# Table of transverse speed of sound, refractive index and shear modulus for crystals that contain phosphorus

I ran PBEsol calculations in the unnamed code for 10 crystals that contain phosphorus, and the table gives their transverse speed of sound, refractive index and shear modulus.

```
crystal              transverse speed of sound (km/s)  long-wavelength refractive index  shear modulus (GPa)
LiPTeO6 (Imma)                                  5.149                             1.926                110.4
Ga6PN5 (P31m)                                   3.987                             2.659                 90.8
Al5As2P3 (I-4m2)                                3.835                             2.962                 43.1
Al3Ga2AsP4 (R3m)                                3.736                             3.087                 46.7
Al2Ga4AsP5 (Pmm2)                               3.595                             3.183                 48.8
Al2Ga3InP6 (C2)                                 3.524                             3.152                 46.1
Al4GaInAs2P4 (C2)                               3.403                             3.107                 41.4
Ag2AsPN4 (I-4)                                  3.016                             2.635                 60.8
AlPSe2S2 (C2)                                   2.125                             2.505                 14.7
Cs4Ca4SbAs2P (I4mm)                             1.662                             2.500                 10.3
```

Where the transverse speed of sound is higher, the shear modulus is mostly higher too. The tendency does not hold for Al5As2P3 and Ag2AsPN4. With 3.835 km/s against 3.016 km/s, Al5As2P3 has the higher transverse speed of sound, but its shear modulus, 43.1 GPa, is lower than that of Ag2AsPN4, 60.8 GPa. For the crystals that contain aluminium, 6 in all, the mean shear modulus comes to 40.1 GPa, against 68.1 GPa for the remaining ones.